We start from a table of 7 crystals that contain arsenic. The columns give the volume per atom and density, which were obtained from PBE calculations run in CP2K. Unlike the other columns, the mean atomic mass was not calculated with the method above but worked out from the formula.

| crystal | structure | volume per atom (Å³) | density (g/cm³) | mean atomic mass (u) |
|---|---|---|---|---|
| AlBAs2 | Cm | 18.69 | 4.17 | 47 |
| AlGa3As3P | R3m | 23.15 | 4.41 | 61 |
| Ga3AsN4 | P3m1 | 12.96 | 5.45 | 43 |
| BaCaAsI | Pmm2 | 48.70 | 3.23 | 95 |
| Ni2AsP | P-6m2 | 13.70 | 6.77 | 56 |
| AlInSbAs | Pmm2 | 29.86 | 4.71 | 85 |
| Al3InAs4 | P-43m | 24.91 | 4.13 | 62 |

The volume per atom ranges from 12.96 Å³ for Ga3AsN4 up to 48.70 Å³ for BaCaAsI. In most rows, the mean atomic mass is higher when the volume per atom is larger. This is a tendency rather than a strict rule. Compare AlBAs2 and Ni2AsP. AlBAs2 has the larger volume per atom, 18.69 Å³ against 13.70 Å³. But its mean atomic mass, 47 u, is lower than the 56 u of Ni2AsP. PBE usually gives volumes slightly larger than measured, and so densities slightly too low. Whether every crystal here can actually be made is not something these calculations show. Some of them are known only on paper.